# Formation energy, band gap and volume per atom of crystals of space group R3 that contain oxygen from calculation

We calculated the formation energy, band gap and volume per atom of 10 crystals of space group R3 that contain oxygen with PBEsol as implemented in GPAW, and the table that follows reports the values obtained.

\begin{tabular}{lrrr}
\hline
crystal & formation energy (eV/atom) & band gap (eV) & volume per atom (Å³) \\
\hline
Pt3TeO6 & -0.26 & 0.0 & 12.930 \\
ScIn3O6 & -2.11 & 2.2 & 12.425 \\
MgZn2O3 & -1.86 & 1.4 & 11.838 \\
TiFe2BiO6 & -1.66 & 0.0 & 11.529 \\
Mg2ZrTiO6 & -3.07 & 3.3 & 10.798 \\
Li2ZrMoO6 & -2.50 & 2.6 & 10.725 \\
InFe3O6 & -1.31 & 0.5 & 10.528 \\
ScGa3O6 & -2.33 & 3.2 & 10.361 \\
AlGa3O6 & -2.21 & 3.1 & 9.640 \\
ScAl3O6 & -3.16 & 5.2 & 9.304 \\
\hline
\end{tabular}

The calculated volume per atom reaches its largest value for Pt3TeO6, namely 12.930 Å³, and its smallest for ScAl3O6, namely 9.304 Å³. A general tendency emerges from the data, in that a smaller band gap is usually found in crystals with a larger volume per atom. Not all crystals follow the trend, as ScIn3O6 and TiFe2BiO6 show. The volume per atom is larger for ScIn3O6 (12.425 Å³ versus 11.529 Å³), but the band gap of ScIn3O6, 2.2 eV, is larger than that of TiFe2BiO6, 0.0 eV. The volume per atom increases steadily along ScAl3O6 9.304 Å³, ScGa3O6 10.361 Å³, ScIn3O6 12.425 Å³, a series in which one element descends through its group while the rest of the formula is kept. It should be kept in mind that such calculations cannot tell whether each of these crystals can be made, and several are known only on paper.